### Crystals of space group F-43m: Fermi velocity and density of states near the Fermi level

We calculated the Fermi velocity and density of states near the Fermi level of 16 crystals of space group F-43m with PBE in SIESTA, and the results are listed below. The crystal structures had been relaxed beforehand with PBEsol. The mean atomic mass is included for reference and follows from the formula alone.

| crystal | mean Fermi velocity (×10⁵ m/s) | DOS within 0.2 eV of the Fermi level (states/eV per atom) | mean atomic mass (u) |
|---|---|---|---|
| NaInPtPb | 8.81 | 0.34 | 135.0 |
| CaHfZnIr | 5.46 | 0.55 | 119.0 |
| CaLiAlAu | 5.29 | 0.47 | 67.7 |
| AlCuWMo | 5.27 | 0.54 | 92.6 |
| CaLiAlHg | 5.06 | 0.19 | 68.6 |
| CaLiAlAg | 4.66 | 0.56 | 45.5 |
| CaLiAlCu | 4.23 | 0.60 | 34.4 |
| MnNiRhSn | 4.14 | 0.73 | 83.8 |
| TaAlWMo | 3.63 | 1.04 | 121.9 |
| CdPtRhBi | 3.48 | 0.90 | 154.8 |
| AlNiWMo | 3.09 | 0.83 | 91.4 |
| Fe2NiSi | 3.06 | 0.86 | 49.6 |
| BeFeNiSi | 2.91 | 0.49 | 37.9 |
| LiPtRhBi | 2.85 | 0.90 | 128.5 |
| NaPtRhBi | 2.71 | 0.88 | 132.5 |
| TiAlWMo | 2.53 | 1.02 | 88.7 |

Of all the crystals in the table, TaAlWMo has the highest density of states near the Fermi level at 1.04 states/eV per atom, while CaLiAlHg has the lowest density of states near the Fermi level at 0.19 states/eV per atom. The Fermi velocity and the density of states near the Fermi level mostly pull in opposite directions here: a higher Fermi velocity usually comes with a lower density of states near the Fermi level. Not all crystals follow this pattern. The Fermi velocity is higher for MnNiRhSn (4.14 ×10⁵ m/s) than for BeFeNiSi (2.91 ×10⁵ m/s), whereas the density of states near the Fermi level of MnNiRhSn (0.73 states/eV per atom) is higher than that of BeFeNiSi (0.49 states/eV per atom).